**Crystals that contain oxygen: calculated maximum atomic spin moment and band gap on the k-point mesh**

Calculated values of maximum atomic spin moment and band gap on the k-point mesh are reported here for 17 crystals that contain oxygen. They were obtained with VASP 6.6.1 at the r2SCAN level. The atomic positions and cell parameters used were those obtained from a previous PBE+U relaxation. Gaps under 0.1 eV are given as zero. The mean atomic mass listed in the table is not a calculated quantity but follows directly from the chemical formula.

| crystal | structure | max. spin moment of an atom (μB) | mean atomic mass (u) | gap on the k-point mesh (eV) |
|---|---|---|---|---|
| ZnCrAlO4 | Imma | 2.87 | 29.8 | 2.85 |
| Ni2WMoO8 | C2/m | 1.69 | 43.8 | 2.26 |
| NaCrMo2O8 | C2/c | 2.81 | 32.9 | 1.79 |
| CaV2Al2O7 | C2/c | 1.80 | 25.7 | 1.47 |
| Na2MnSiO5 | P4/nmm | 2.74 | 23.2 | 1.43 |
| SrMnSn2O7 | Ama2 | 2.95 | 44.7 | 1.37 |
| LaMnW2O8 | P-1 | 4.43 | 57.5 | 0.76 |
| SrMnPbO4 | P2_12_12_1 | 2.72 | 59.1 | 0.72 |
| La2TlCoO6 | P2_1/c | 3.00 | 63.7 | 0.69 |
| La3HfNi5O14 | P321 | 1.91 | 48.4 | 0.58 |
| Cr3CoAg3O8 | C2/m | 2.84 | 44.4 | 0.00 |
| MnCd2WO6 | Fm-3m | 4.15 | 56.0 | 0.00 |
| Sr4VRe2O12 | R-3 | 1.72 | 50.8 | 0.00 |
| CaCr3Ni4O12 | Im-3 | 2.85 | 31.1 | 0.00 |
| SrCo7O9 | P4/mmm | 2.38 | 37.9 | 0.00 |
| V5FeO9F3 | Amm2 | 4.11 | 28.4 | 0.00 |
| VRu2O6 | C2/c | 1.26 | 38.8 | 0.00 |

SrMnSn2O7 (44.7 u) and Cr3CoAg3O8 (44.4 u) differ little in mean atomic mass. Their band gaps on the k-point mesh, 1.37 eV and 0.00 eV, are however clearly distinct. No clear relation between the mean atomic mass and the band gap on the k-point mesh is apparent in this table. These results do not establish that every crystal considered can be produced, and a number of them remain purely hypothetical.